The table collects PBE results from GPAW for the surface energy and work function of 7 films with (11-20) faces.

```
crystal	crystal structure	film	surface energy (J/m²)	work function (eV)
CuPt(11-20)	R-3m	5.5 Å	1.8	5.1
Co2NiSi6(11-20)	P-3m1	3.8 Å	1.5	4.7
RhAgO2(11-20)	R-3m	4.7 Å	1.3	4.5
TaNb2P3(11-20)	P-6m2	5.0 Å	2.3	4.4
RuMoN2(11-20)	P6_3/mmc	4.3 Å	1.8	4.3
ScVC2(11-20)	R-3m	7.7 Å	2.5	3.8
TlBi2(11-20)	P6/mmm	11.5 Å	0.2	3.8
```

Knowing the surface energy of a crystal here says little about its work function. The surface energy ranges from 0.2 J/m² for TlBi2(11-20) to 2.5 J/m² for ScVC2(11-20).